Calculated effective electron mass and effective hole mass for 12 crystals that contain silicon. Method PBE+D3(BJ), program GPAW 26.7.0. Relaxation was done separately, with PBEsol. Mean atomic mass: taken from the formula, not computed.

\begin{tabular}{lrrr}
\hline
crystal & electron mass (mₑ) & mean atomic mass (u) & hole mass (mₑ) \\
\hline
Cd2SiGeN4 (P2\_1) & 0.21 & 47.7 & 1.1 \\
Si4PbC5 (P3m1) & 0.55 & 38.0 & 0.6 \\
SiGe5N8 (F-43m) & 0.37 & 35.9 & 0.7 \\
SiGe5N8 (R-3m) & 0.40 & 35.9 & 0.8 \\
SiGe2SnO8 (Immm) & 0.25 & 35.0 & 1.4 \\
Si3SnO8 (R3m) & 0.76 & 27.6 & 2.2 \\
Mg2SiGeN4 (P2\_1) & 0.30 & 25.7 & 1.6 \\
Si6GeSnO16 (C2/m) & 0.40 & 25.7 & 1.3 \\
Si3GeO8 (C2/m) & 0.44 & 23.7 & 1.3 \\
Si2N2O (Cmc2\_1) & 0.58 & 20.0 & 2.1 \\
SiCO4 (C222\_1) & 0.81 & 17.3 & 1.9 \\
Mg2SiH2O5 (Imm2) & 0.47 & 15.9 & 5.2 \\
\hline
\end{tabular}

Of all entries, Mg2SiH2O5 has the largest effective hole mass and Si4PbC5 the smallest (5.2 mₑ and 0.6 mₑ). Crystals with a higher mean atomic mass mostly have a smaller effective hole mass. Si3SnO8 and Si3GeO8 go against the trend. Mean atomic mass: 27.6 u and 23.7 u. Effective hole mass: 2.2 mₑ and 1.3 mₑ, so the effective hole mass of Si3SnO8 is larger. The 7 crystals that contain oxygen average 2.2 mₑ in effective hole mass. The others average 1.0 mₑ.